I ran PBEsol calculations in VASP 6.6.1 on 11 crystals that contain carbon to get their c-axis Drude plasma energy and c-axis product of resistivity and mean free path. The table gives the results.

<table>
<tr><th>crystal</th><th>c-axis Drude plasma energy (eV)</th><th>c-axis product of resistivity and mean free path (×10⁻¹⁶ Ω m²)</th></tr>
<tr><td>YPd2B2C (I4/mmm)</td><td>5.29</td><td>9.69</td></tr>
<tr><td>Sc2BC2 (I4/mmm)</td><td>5.32</td><td>10.17</td></tr>
<tr><td>Ge5C (P3m1)</td><td>0.74</td><td>330.79</td></tr>
<tr><td>Nb2VCN2 (I4mm)</td><td>5.35</td><td>7.88</td></tr>
<tr><td>LuC2 (I4/mmm)</td><td>8.22</td><td>7.83</td></tr>
<tr><td>NbC (rock salt)</td><td>7.61</td><td>7.06</td></tr>
<tr><td>HfTi2C2N (P-3m1)</td><td>4.84</td><td>14.67</td></tr>
<tr><td>TaSiC2 (R-3m)</td><td>6.40</td><td>8.59</td></tr>
<tr><td>Zr3CN (R3m)</td><td>2.40</td><td>21.19</td></tr>
<tr><td>HfTiCO (R3m)</td><td>3.53</td><td>23.93</td></tr>
<tr><td>TaRuCN (P3m1)</td><td>7.06</td><td>7.28</td></tr>
</table>

- The c-axis Drude plasma energy ranges from 0.74 eV for Ge5C to 8.22 eV for LuC2.
- Where the c-axis product of resistivity and mean free path is larger, the c-axis Drude plasma energy tends to be lower, with some exceptions.
- Sc2BC2 does not fit this: its c-axis product of resistivity and mean free path is larger than that of YPd2B2C (10.17 ×10⁻¹⁶ Ω m² against 9.69 ×10⁻¹⁶ Ω m²), yet its c-axis Drude plasma energy is higher (5.32 eV against 5.29 eV).